### Minimum direct gap and effective electron mass for a set of crystals that contain bromine

This table contains 9 crystals that contain bromine together with their minimum direct gap and effective electron mass, each calculated with LDA as implemented in GPAW with local orbitals. Prior to these calculations, the crystal structures were relaxed with rev-vdW-DF2.

| crystal | structure | minimum direct gap (eV) | electron mass (mₑ) |
|---|---|---|---|
| BrF3 | Cmc2_1 | 1.984 | 1.34 |
| SnBr2 | Pnma | 2.597 | 0.83 |
| SeBr | Aea2 | 1.211 | 0.67 |
| In2PBr | P-6m2 | 0.479 | 0.61 |
| InAgBrCl | Amm2 | 1.679 | 0.41 |
| CaZnBr4 | P2/m | 2.664 | 0.37 |
| GePbPBr | Pmn2_1 | 0.974 | 0.31 |
| ZnCdBr4 | P2/m | 2.709 | 0.24 |
| Ga2AsBr | R3m | 1.195 | 0.17 |

The data give no indication of a systematic dependence of the effective electron mass on the minimum direct gap. BrF3 has the largest effective electron mass of all entries, 1.34 mₑ, while Ga2AsBr has the smallest effective electron mass, 0.17 mₑ. The minimum direct gap is almost equal for SeBr and Ga2AsBr, at 1.211 eV and 1.195 eV. The effective electron mass, in contrast, is 0.67 mₑ for SeBr and 0.17 mₑ for Ga2AsBr.